We calculated the effective electron mass and band gap for 8 crystals of four elements, using LDA in GPAW 26.7.0, and collected the results in the table that follows. Before any of this, the structures had been relaxed with a different method, PBE. The mean atomic mass isn't a result of the calculations. It follows directly from the formula.

```
crystal      structure  electron mass (mₑ)  band gap (eV)  mean atomic mass (u)
Li8GePbO8         Amm2                 0.6           1.85                    26
Cd2PbSe2S        I-4m2                 0.2           0.85                   104
Sr2MgWO6          I4/m                 1.2           2.87                    48
Al2Ga4As3P3         Cm                 0.2           1.00                    54
YAl3Ga2N6           Cm                 0.3           2.48                    33
ZnCd2Se2S        I-4m2                 0.1           0.50                    80
Ga2InB3N6         P3m1                 0.5           0.65                    31
SiGeC4N8         P-43m                 1.1           4.32                    19
```

There is a tendency here: where the effective electron mass is larger, the band gap is usually larger too. The tendency does not hold for every pair. Ga2InB3N6 has the larger effective electron mass (0.5 mₑ against 0.2 mₑ for Al2Ga4As3P3), yet its band gap of 0.65 eV is smaller than that of Al2Ga4As3P3, at 1.00 eV. Of all the crystals here, the band gap is largest for SiGeC4N8 (4.32 eV) and smallest for ZnCd2Se2S (0.50 eV).